The effective hole mass, minimum optical phonon frequency, effective electron mass and volume per atom in this table belong to 14 crystals of space group P-6m2 and result from calculations with r2SCAN in the unnamed code.

```
crystal	hole mass (mₑ)	min. optical phonon at Γ (cm⁻¹)	electron mass (mₑ)	volume per atom (Å³)
Pb6TeSe5	0.324	19.48	0.248	37.1
RbSr2AsBr2	0.869	40.31	0.280	35.5
Na6BiSb	0.217	43.26	0.076	29.9
K2ZnCdP2	0.187	54.19	0.110	26.1
LaLuO3	1.811	80.51	0.533	20.0
LaScO3	1.550	104.48	0.556	18.6
Y5GaN6	0.353	76.73	0.390	16.3
YAlN2	0.291	-369.52	0.175	14.0
CaZnO2	1.141	-143.16	0.240	13.9
ScAlBi2O6	1.438	42.81	0.317	13.7
Sc5GaN6	0.338	130.37	0.564	13.0
InAlN2	0.602	-341.83	0.162	12.6
AlGaIn2O6	1.890	91.53	0.262	11.2
GaAlN2	0.478	-303.76	0.228	10.4
```

The minimum optical phonon frequency is highest for Sc5GaN6, at 130.37 cm⁻¹, and lowest for YAlN2, at −369.52 cm⁻¹. You can see a tendency for the minimum optical phonon frequency to be higher where the effective electron mass is larger. Pb6TeSe5 does not fit this tendency: its effective electron mass is larger than that of K2ZnCdP2 (0.248 mₑ against 0.110 mₑ), yet its minimum optical phonon frequency is lower, 19.48 cm⁻¹ against 54.19 cm⁻¹. If you average the minimum optical phonon frequency over the 5 crystals that contain aluminium, you get −176.15 cm⁻¹. For the remaining crystals you get 45.13 cm⁻¹.

Look for negative values in the frequency column. The table lists imaginary frequencies as negative numbers, and any such entry means that the structure is unstable in this form.